## Crystals that contain oxygen: calculated band gap on the k-point mesh and maximum atomic spin moment

Table 1 gives calculated values of band gap on the k-point mesh and maximum atomic spin moment for 6 crystals that contain oxygen. The calculations used r2SCAN and were run in VASP 6.6.1. All calculations start from structures that had been relaxed with PBE+U. Zero stands for any gap under 0.1 eV. The mean atomic mass is not a calculated result. It follows directly from the chemical formula.

\begin{tabular}{lrrrr}
\hline
crystal & structure & mean atomic mass (u) & gap on the k-point mesh (eV) & max. spin moment of an atom (μB) \\
\hline
Li4Fe2O5 & C2/c & 19.95 & 1.55 & 3.9 \\
MnTl4O4 & P-1 & 104.05 & 0.47 & 4.3 \\
KNb2VO7 & Pmc2\_1 & 35.26 & 1.21 & 1.9 \\
NiSn2B2O6 & P2\_1/c & 37.61 & 0.77 & 1.7 \\
MnCoGe2O6 & C2/c & 35.51 & 0.00 & 4.6 \\
MnNi3Cu4O8 & R-3m & 38.32 & 0.00 & 4.1 \\
\hline
\end{tabular}

- Across the table, the maximum atomic spin moment is largest for MnCoGe2O6 and smallest for NiSn2B2O6. The two values are 4.6 μB and 1.7 μB.
- In most cases, a larger maximum atomic spin moment goes with a smaller band gap on the k-point mesh.
- The trend does not hold for Li4Fe2O5 relative to NiSn2B2O6. The maximum atomic spin moment is larger for Li4Fe2O5 (3.9 μB) than for NiSn2B2O6 (1.7 μB). The band gap on the k-point mesh of Li4Fe2O5 (1.55 eV) is nonetheless larger than that of NiSn2B2O6 (0.77 eV).
- A mean maximum atomic spin moment of 4.3 μB is found for the 3 crystals that contain manganese. The other crystals give a mean of 2.5 μB.